Listed below are 16 crystals that contain nitrogen with their density and volume per atom. These are calculated values, obtained with PBE in VASP 6.6.1. The mean atomic mass in the table is not a result of the calculations. It follows directly from the formula.

```
crystal     structure  density (g/cm³)  mean atomic mass (u)  volume per atom (Å³)
La6N               P1              6.3                   121                 31.95
Mg3ZrN2        P4/mmm              2.1                    32                 24.74
ZnSn4N          P-6m2              6.8                    92                 22.44
Ca2Ge2N          P3m1              3.9                    48                 20.58
Ge4N           P6/mmm              5.0                    61                 20.12
MgSnN              P1              4.6                    52                 18.88
Al4N             R-3m              2.9                    24                 13.89
YAl2N3           P3m1              3.9                    31                 13.00
Ta2SiN2          R-3m             12.4                    84                 11.24
Hf3AlN4        P4/mmm             11.6                    77                 11.07
Al2GaN3          P3m1              4.2                    28                 11.03
Ni2N      cubic Laves              6.6                    44                 10.99
Al3In2N5         R-3m              6.2                    38                 10.25
ScAl5N6          Pmmm              4.1                    22                  9.01
AlN2             Pnnm              3.5                    18                  8.60
SiBN2          P4/mmm              3.8                    17                  7.34
```

- In the table, Ta2SiN2 has the highest density and Mg3ZrN2 the lowest density, with values of 12.4 g/cm³ and 2.1 g/cm³ respectively.
- There is a general tendency for the density to be higher where the mean atomic mass is higher.
- An exception can be seen in Mg3ZrN2, whose mean atomic mass (32 u) is higher than that of ScAl5N6 (22 u), while its density (2.1 g/cm³) is lower than that of ScAl5N6 (4.1 g/cm³).
- One might expect Mg3ZrN2 to be denser than ScAl5N6, since its atoms are heavier. They are, however, spread over more room (24.74 Å³ per atom against 9.01 Å³), and this accounts for its lower density.